### Distance to the site's neighbours and maximum gap near the Fermi level for a set of point defects in crystals that contain sulfur

Listed here are the distance to the site's neighbours and maximum gap near the Fermi level of 17 point defects in crystals that contain sulfur. All values were obtained from PBEsol calculations run in VASP 6.6.1.

\begin{tabular}{lrrrr}
\hline
crystal & crystal structure & defect & mean distance to neighbours (Å) & max. gap near the Fermi level (eV) \\
\hline
Rb2S & antifluorite & 25\% I & 3.696 & 1.37 \\
SnPb3S4 & Cmmm & Al-doped, cell of 32 atoms & 2.593 & 0.35 \\
AlCuTeS & I2\_12\_12\_1 & Si-doped, cell of 32 atoms & 2.479 & 0.24 \\
Ga3In3Se4S2 & – & 25\% Cl, sheet & 2.635 & 1.43 \\
CaPbS2 & R-3m & Se-doped, cell of 28 atoms & 2.956 & 1.58 \\
Ga2HgS4 & I-4 & 25\% Si, +1\% biaxial strain in the (001) plane & 2.145 & 1.64 \\
Sb2S3 & – & 8.33\% I, sheet & 3.153 & 0.77 \\
Cd2SeS & P3m1 & 25\% Cl & 2.755 & 0.52 \\
MgZnHg2S4 & Pmm2 & 12.5\% As & 2.556 & 0.33 \\
Zn4Se3S & Cm & 8.33\% As & 2.393 & 1.23 \\
K2Sb4S7 & C2/c & Pb-doped, cell of 26 atoms & 2.833 & 0.93 \\
MgCdSeS & R3m & Br-doped, cell of 28 atoms & 2.823 & 1.52 \\
La2SO2 & P-3m1 & 16.7\% As, +3\% biaxial strain in the (0001) plane & 3.105 & 1.95 \\
Zn4CdS5 & I-4m2 & 12.5\% Li & 2.363 & 1.89 \\
MgPbSeS & R3m & 25\% Cl & 2.930 & 0.20 \\
MgCdS2 & R-3m & Ga-doped, cell of 28 atoms & 2.610 & 0.95 \\
Zn4CdSe4S & R3m & Sb-doped, cell of 30 atoms & 2.802 & 0.77 \\
\hline
\end{tabular}

No clear relation between maximum gap near the Fermi level and distance to the site's neighbours is seen in this table. The smallest maximum gap near the Fermi level is obtained for MgPbSeS with 25% Cl (0.20 eV) and the largest maximum gap near the Fermi level for La2SO2 with 16.7% As (1.95 eV).